# Calculated band gap and effective electron mass of crystals that contain oxygen

The table below lists the calculated band gap and effective electron mass of 7 crystals that contain oxygen, obtained with N12 in VASP 6.6.1. Unlike the other columns, the mean atomic mass comes from the chemical formula, not from the calculations.

| crystal | band gap (eV) | electron mass (mₑ) | mean atomic mass (u) |
|---|---|---|---|
| CaSiO3 (cubic perovskite) | 4.5 | 0.422 | 23.2 |
| SiO2 (C222_1) | 6.2 | 0.621 | 20.0 |
| BaTiO3 (R3m) | 2.4 | 1.355 | 46.6 |
| K2O (rutile) | 0.7 | 0.398 | 31.4 |
| Rb2KTaNb2O9 (P3m1) | 2.6 | 0.887 | 48.1 |
| BaSrTi2O6 (R3m) | 2.2 | 1.023 | 41.7 |
| Ca3Nb2O8 (C2/m) | 4.4 | 0.759 | 33.4 |

At the top of the range stands BaTiO3, with an effective electron mass of 1.355 mₑ. At the bottom stands K2O, with 0.398 mₑ. If the rows are compared pairwise, the one with the larger effective electron mass usually also has the higher mean atomic mass. Compare SiO2 with K2O. With 0.621 mₑ against 0.398 mₑ, SiO2 has the larger effective electron mass, and still its mean atomic mass is lower: 20.0 u against 31.4 u.